Calculated electron affinity, minimum direct gap and ionisation energy are given for 8 films that contain mercury, using HSE06@PBE as implemented in GPAW 26.7.0. Crystal structures were relaxed beforehand with PBE.

```
crystal	crystal structure	film	electron affinity (eV)	minimum direct gap (eV)	ionisation energy (eV)
BaHgO2(11-20)	R-3m	4.2 Å	1.7	4.346	5.85
MgHgS2(11-20)	R3m	6.2 Å	3.9	2.717	6.55
Zn2CdHgS4(11-20)	P3m1	6.0 Å	3.9	2.862	6.80
ZnHgS2(11-20)	P3m1	6.0 Å	4.0	2.701	6.71
HgTe(10-10)	P3_221	11.0 Å	4.1	1.427	5.49
HgAs2O6(11-20)	P-31m	5.0 Å	4.4	4.340	8.66
Zn2Cd2Hg2Te3Se3(010)	–	9 Å, Se at the surface	4.4	1.420	5.81
Hg3TeSe2(110)	–	7 Å, Se at the surface	4.8	0.985	5.80
```

The data show a tendency for minimum direct gap to be larger where ionisation energy is higher. Compared with BaHgO2(11-20), Zn2CdHgS4(11-20) has a higher ionisation energy (6.80 eV versus 5.85 eV) and yet a smaller minimum direct gap (2.862 eV versus 4.346 eV). Crystals that contain tellurium (3 in total) have a mean ionisation energy of 5.70 eV, against 6.91 eV for the others.